**Formation energy and lattice parameter a for a set of crystals of space group P-4m2 that contain thallium**

The table below lists the formation energy and lattice parameter a of 7 crystals of space group P-4m2 that contain thallium. All values were calculated with r2SCAN in VASP.

| crystal | formation energy (eV/atom) | a (Å) |
|---|---|---|
| TlCuTe2 | -0.18 | 4.48 |
| Li3MgTl4 | -0.11 | 5.51 |
| TlCuS2 | -0.32 | 3.99 |
| GaTlSb2 | -0.05 | 4.51 |
| AlTlSb2 | -0.07 | 4.54 |
| TlCuO2 | -0.57 | 3.70 |
| TlCuSe2 | -0.30 | 4.19 |

The formation energy and the lattice parameter a tend to go together in this table: a higher formation energy usually comes with a larger lattice parameter a. The trend does not hold for GaTlSb2 and Li3MgTl4. The formation energy is -0.05 eV/atom for GaTlSb2 and -0.11 eV/atom for Li3MgTl4, while the lattice parameter a is 4.51 Å and 5.51 Å respectively, so the lattice parameter a of GaTlSb2 is smaller. Down the group, the lattice parameter a rises steadily: TlCuO2 3.70 Å, TlCuS2 3.99 Å, TlCuSe2 4.19 Å, TlCuTe2 4.48 Å. Li3MgTl4 has the largest lattice parameter a in the table (5.51 Å), and TlCuO2 the smallest (3.70 Å). Of the crystals in the table, 4 contain copper. Their mean lattice parameter a is 4.09 Å, while the others average 4.85 Å.